**Point defects in crystals that contain scandium: maximum gap near the Fermi level, substitution energy and distance to the site's neighbours**

Calculations with r2SCAN+D3(BJ)-ATM in the unnamed plane-wave code give the maximum gap near the Fermi level, substitution energy and distance to the site's neighbours of the 8 point defects in crystals that contain scandium shown in the table.

| crystal | crystal structure | defect | max. gap near the Fermi level (eV) | substitution energy (eV) | mean distance to neighbours (Å) |
|---|---|---|---|---|---|
| Sc4In3N7 | C2/m | Cd-doped, cell of 28 atoms | 1.68 | 1.931 | 2.38 |
| Sc2Ge2O7 | C2/m | Si-doped, cell of 33 atoms | 5.09 | -3.682 | 1.63 |
| ScSbO4 | I-4 | Lu-doped, cell of 48 atoms | 4.25 | 0.025 | 2.06 |
| Sc4C3 | I-43d | Sb-doped, cell of 28 atoms | 0.43 | 2.598 | 2.64 |
| ScVO4 | I4_1/a | Bi-doped, cell of 24 atoms | 2.31 | 6.582 | 2.00 |
| ScTaO4 | Pnc2 | Zr-doped, cell of 24 atoms | 3.86 | 1.617 | 2.10 |
| ScPtSb | half-Heusler | Zr-doped, cell of 48 atoms | 0.79 | 1.340 | 2.72 |
| ScZnInO4 | R3m | Al-doped, cell of 28 atoms | 2.43 | -2.247 | 2.01 |

A larger distance to the site's neighbours mostly goes with a smaller maximum gap near the Fermi level in this table. Compare Lu-doped ScSbO4 and Bi-doped ScVO4: the distance to the site's neighbours is 2.06 Å for Lu-doped ScSbO4 and 2.00 Å for Bi-doped ScVO4, so Lu-doped ScSbO4 has the larger distance to the site's neighbours. Its maximum gap near the Fermi level, however, is larger: 4.25 eV against 2.31 eV. Reading down the distance to the site's neighbours column, the largest value is that of Zr-doped ScPtSb, 2.72 Å, and the smallest value is that of Si-doped Sc2Ge2O7, 1.63 Å. The defects are neutral, and their energies refer to atoms exchanged with the pure elements.